I ran WC calculations in PySCF 2.15.1 for 9 crystals that contain oxygen and collected their band gaps in the table below. All structures used here had already been relaxed with PBEsol. Mean atomic mass is fixed by the formula, so it is not a result of these calculations.

| crystal | mean atomic mass (u) | band gap (eV) |
|---|---|---|
| TiSnO3 (P4mm) | 42.91 | 0.85 |
| Ba2TaSnO6 (P4/mmm) | 67.03 | 0.00 |
| GeO2 (P2_13) | 34.88 | 3.24 |
| Si2GeO6 (C222) | 24.98 | 4.83 |
| LuAlO3 (P3m1) | 49.99 | 2.63 |
| NbSbO4 (Cmmm) | 46.44 | 0.29 |
| CaZrO3 (cubic perovskite) | 35.86 | 3.30 |
| SiGeO4 (C222_1) | 27.45 | 4.20 |
| LaScSi2O7 (C2) | 32.00 | 4.67 |

In general, a higher mean atomic mass goes with a smaller band gap in this set, with some exceptions. I find that LuAlO3 and TiSnO3 break the tendency. LuAlO3 has the higher mean atomic mass (49.99 u to 42.91 u), while its band gap, 2.63 eV, is larger than that of TiSnO3, 0.85 eV. Averaged over the 3 crystals that contain silicon, the band gap is 4.57 eV, against 1.72 eV for the rest. Si2GeO6 has the largest band gap in the table, at 4.83 eV, and Ba2TaSnO6 the smallest band gap, at 0.00 eV.